# Volume per atom, density of states near the Fermi level and density of crystals of space group Amm2

The following table contains calculated values: the volume per atom, density of states near the Fermi level and density of 13 crystals of space group Amm2, obtained with r2SCAN in the unnamed code.

| crystal | volume per atom (Å³) | DOS within 0.2 eV of the Fermi level (states/eV per atom) | density (g/cm³) |
|---|---|---|---|
| Y3Mg3Ag2Hg | 23.64 | 0.97 | 5.901 |
| Ti2Pd3WGe3 | 15.38 | 0.68 | 9.796 |
| TiVSi4 | 13.48 | 0.44 | 4.336 |
| Ti3Nb3Si4 | 15.49 | 0.35 | 5.732 |
| HfTi3CN3 | 10.23 | 0.34 | 7.633 |
| Ag3Sn4 | 22.98 | 0.34 | 8.244 |
| ZrWSi2Ge2 | 15.65 | 0.33 | 8.429 |
| Ga4Ag3 | 17.68 | 0.30 | 8.083 |
| HfTa3CN3 | 11.04 | 0.27 | 14.573 |
| TaNbRuN3 | 10.93 | 0.27 | 10.562 |
| Si5Pb3 | 26.83 | 0.18 | 5.896 |
| TaNbVN3 | 10.11 | 0.11 | 10.043 |
| Si7C | 17.45 | 0.06 | 2.482 |

For this set, the density and the density of states near the Fermi level appear to be unrelated.